Table of maximum atomic spin moments for crystals of two elements

We consider 8 crystals of two elements. Their maximum atomic spin moments were calculated with VASP at the optB86b-vdW level and are listed below. All structures were first relaxed with PBE, and the calculations were then performed on them. The mean atomic mass is included for reference. It is derived from the formula, not from the calculations.

```
crystal   structure  max. spin moment of an atom (μB)  mean atomic mass (u)
CoCu        WC type                             1.568                 61.24
V3O4          Fd-3m                             1.688                 30.97
Mn3Sn      P6_3/mmc                             1.721                 70.88
V2Te3           R-3                             2.029                 96.94
Mn2P          P-62m                             2.628                 46.95
MnZn3    Cu3Au type                             2.780                 62.77
Mn2Sb         P-62m                             3.040                 77.21
Fe3O4         Fd-3m                             3.529                 33.08
```

Sorting the crystals by maximum atomic spin moment gives no recognizable order in the mean atomic mass. Fe3O4 shows the largest maximum atomic spin moment in the table (3.529 μB), while the smallest belongs to CoCu (1.568 μB). V3O4 (maximum atomic spin moment 1.688 μB, mean atomic mass 30.97 u) and Mn3Sn (maximum atomic spin moment 1.721 μB, mean atomic mass 70.88 u) agree closely in the first property and differ clearly in the second.